Listed below are the elastic constant C33 and Young's modulus of 16 crystals of space group I-4. The numbers come from calculations with PBEsol as the method and the unnamed code as the code. No calculation enters the mean atomic mass, which follows from the composition given by each formula.

```
crystal     C33 (GPa)  Young's modulus (GPa)  mean atomic mass (u)
ZnBeGe2N4         300                    292                    34
Hf2SiGeO8         346                    265                    49
ZnCuAgSiS4        109                     76                    49
Cu2SiSnP4         122                     58                    50
MgCdGe2P4          90                     87                    51
TiZnCuAgS4         91                     46                    52
Ga5AsP4           129                    127                    55
AlGaAg2S4          87                     59                    55
Cd2SiSnP4          97                     89                    62
MgCdSn2P4          84                     72                    62
CaCdSn2P4          60                     43                    64
MgGa2Se4           52                     49                    69
MgCdPb2P4          75                     61                    84
CaGaInTe4          20                     28                   105
GaInAg2Te4         59                     44                   114
ZnAu2GeTe4         68                     50                   130
```

The elastic constant C33 and the mean atomic mass move mostly in opposite directions: a higher elastic constant C33 usually goes with a lower mean atomic mass. ZnAu2GeTe4 and MgGa2Se4 go against this tendency: ZnAu2GeTe4 has the higher elastic constant C33 (68 GPa against 52 GPa), yet its mean atomic mass is higher, 130 u against 69 u. For MgCdGe2P4 90 GPa, MgCdSn2P4 84 GPa, MgCdPb2P4 75 GPa, each step down the group brings a decrease in elastic constant C33.